**Computed electron affinity, minimum direct gap and surface energy of films with (11-20) faces that contain oxygen**

The table lists the electron affinity, minimum direct gap and surface energy of 8 films with (11-20) faces that contain oxygen, calculated with PBEsol in SIESTA.

| crystal | crystal structure | film | electron affinity (eV) | minimum direct gap (eV) | surface energy (J/m²) |
|---|---|---|---|---|---|
| YAlO3(11-20) | P3m1 | 6.6 Å | 1.3 | 3.915 | 0.566 |
| LiAlO2(11-20) | R-3m | 7.0 Å | 2.4 | 3.181 | 2.473 |
| ScZnInO4(11-20) | R3m | 6.8 Å | 3.5 | 1.907 | 1.228 |
| LiInO2(11-20) | R-3m | 7.9 Å | 3.9 | 1.479 | 1.573 |
| Al3GaO6(11-20) | R-3 | 7.3 Å | 4.4 | 2.974 | 1.917 |
| AlInO3(11-20) | R3c | 10.3 Å | 4.8 | 1.837 | 1.517 |
| Li2NbSbO6(11-20) | R-3 | 7.7 Å | 5.0 | 1.994 | 1.389 |
| GaInO3(11-20) | R3c | 10.5 Å | 5.6 | 1.390 | 1.356 |

Of all entries, YAlO3(11-20) reaches the largest minimum direct gap (3.915 eV), while GaInO3(11-20) stays at the smallest (1.390 eV). A larger electron affinity tends to go with a smaller minimum direct gap. Li2NbSbO6(11-20) breaks the pattern relative to LiInO2(11-20). Its electron affinity is larger (5.0 eV against 3.9 eV), and still its minimum direct gap is larger (1.994 eV against 1.479 eV). The mean minimum direct gap is 1.653 eV for the 4 crystals that contain indium and 3.016 eV for all others.